For 8 crystals of space group Pm, we collect here the bulk modulus and volume per atom as calculated with PET-OMat-S+D3(BJ) using UPET.

| crystal | bulk modulus (GPa) | volume per atom (Å³) |
|---|---|---|
| ScAlIn4N6 | 178 | 11.8 |
| YAlGa2N4 | 152 | 12.7 |
| Al3Ga2InP6 | 81 | 21.0 |
| Mo2TeSe2S | 57 | 20.3 |
| InBi2SbTe6 | 40 | 32.1 |
| ScSb3Te4Se2 | 37 | 29.1 |
| Hf2TeSeS2 | 34 | 24.3 |
| GaSb3Te5Se | 33 | 29.4 |

Of all entries, InBi2SbTe6 shows the largest volume per atom, 32.1 Å³, and ScAlIn4N6 the smallest, 11.8 Å³. There is a general trend for the volume per atom to be smaller where the bulk modulus is higher. InBi2SbTe6 does not fit this tendency: its bulk modulus is higher than that of Hf2TeSeS2 (40 GPa against 34 GPa), yet its volume per atom is larger (32.1 Å³ against 24.3 Å³). The mean volume per atom is 30.2 Å³ among the 3 crystals that contain antimony and 18.0 Å³ among the rest.